Below are mean nearest-neighbour distance, density and formation energy for 12 crystals of space group Immm that contain nitrogen, as obtained from calculations with PBE in VASP.

| crystal | mean nearest-neighbour distance (Å) | density (g/cm³) | formation energy (eV/atom) |
|---|---|---|---|
| ZrHf4N5 | 2.258 | 12.36 | -1.76 |
| Sc2BN3 | 1.974 | 3.99 | -0.67 |
| YGa2N3 | 2.148 | 6.45 | -0.49 |
| Nb5C2N3 | 2.198 | 8.01 | -0.87 |
| Zr2Nb3CN4 | 2.226 | 7.67 | -1.18 |
| YGa4N5 | 2.121 | 6.67 | -0.25 |
| Lu2In3N5 | 2.350 | 9.60 | -0.56 |
| YAl4N5 | 2.042 | 4.48 | -1.11 |
| YIn4N5 | 2.348 | 7.65 | -0.10 |
| Zr4Hf3N7 | 2.260 | 9.92 | -1.76 |
| Nb2MoN3 | 2.183 | 8.46 | -0.69 |
| ZrMo4N5 | 2.145 | 8.48 | -0.46 |

Of all entries, Lu2In3N5 shows the largest mean nearest-neighbour distance (2.350 Å) and Sc2BN3 the smallest (1.974 Å). A higher density mostly goes with a larger mean nearest-neighbour distance in this table. ZrMo4N5 and YIn4N5 do not follow this tendency. ZrMo4N5 has the higher density (8.48 g/cm³ against 7.65 g/cm³), but its mean nearest-neighbour distance is smaller (2.145 Å against 2.348 Å). Likewise, ZrHf4N5 has a higher density than Lu2In3N5 (12.36 g/cm³ against 9.60 g/cm³) and yet a mean nearest-neighbour distance that is smaller (2.258 Å against 2.350 Å). Going down the group in YAl4N5 2.042 Å, YGa4N5 2.121 Å, YIn4N5 2.348 Å, the mean nearest-neighbour distance becomes larger each time.

The densities here come from PBE, which usually gives slightly larger volumes than measured and therefore slightly lower densities.